We consider 11 films that contain oxygen. For each of them, mean nearest-neighbour distance and surface energy were calculated with MACE-MPA-0, using MACE.

\begin{tabular}{lrrrr}
\hline
crystal & crystal structure & film & mean nearest-neighbour distance (Å) & surface energy (J/m²) \\
\hline
Ag2PdO2(100) & Immm & 9.2 Å & 2.1305 & 1.08 \\
BaWO4(001) & I4\_1/a & 9.7 Å & 1.9826 & 0.41 \\
LiAlO2(001) & P4\_12\_12 & 11.0 Å & 1.7858 & 1.55 \\
Li3Al2GaO6(10-10) & P31m & 4.6 Å & 1.7756 & 1.13 \\
TaNO(001) & P2\_1/c & 10.1 Å & 1.9753 & 1.40 \\
AlInO3(11-20) & R3c & 5.2 Å & 1.9258 & 1.12 \\
MgZnCdO3(11-20) & P3m1 & 8.3 Å & 1.9875 & 0.85 \\
NaLaSeO(11-20) & R3m & 4.0 Å & 2.3416 & 0.45 \\
TeO2(100) & P4\_12\_12 & 7.3 Å & 1.8889 & 0.36 \\
Lu2O3(10-11) & P-3m1 & 10.9 Å & 2.1034 & 1.67 \\
MgZnO2(11-20) & R3m & 6.5 Å & 1.9296 & 1.15 \\
\hline
\end{tabular}

We look for a trend between the mean nearest-neighbour distance and the surface energy. This table shows none. The highest surface energy in the table belongs to Lu2O3(10-11), at 1.67 J/m². The lowest belongs to TeO2(100), at 0.36 J/m².